Crystals that contain lead and their calculated effective hole mass and effective electron mass

This table reports calculated effective hole mass and effective electron mass for 8 crystals that contain lead. The calculations used PBEsol in FLEUR. The calculations used structures previously relaxed with PBE.

| crystal | structure | hole mass (mₑ) | electron mass (mₑ) |
|---|---|---|---|
| Pb2SeS | Pmm2 | 0.12 | 0.12 |
| Si9Pb | I-4 | 0.20 | 0.26 |
| PbSe | P6_3/mmc | 0.25 | 0.22 |
| SrPbF4 | R-3m | 5.50 | 0.61 |
| Ca2PbBr6 | P-3m1 | 0.92 | 0.69 |
| CaPbF4 | R-3m | 5.19 | 0.59 |
| PbS | rock salt | 0.13 | 0.14 |
| MgPb2Br6 | P-3m1 | 1.60 | 0.53 |

For the majority of entries, a larger effective electron mass is accompanied by a larger effective hole mass. Comparing Ca2PbBr6 with CaPbF4 gives a counterexample. The effective electron mass of Ca2PbBr6 (0.69 mₑ) exceeds that of CaPbF4 (0.59 mₑ), while the effective hole mass of Ca2PbBr6 (0.92 mₑ) is smaller than that of CaPbF4 (5.19 mₑ). Ca2PbBr6 has the largest effective electron mass in the table (0.69 mₑ), and Pb2SeS the smallest effective electron mass (0.12 mₑ).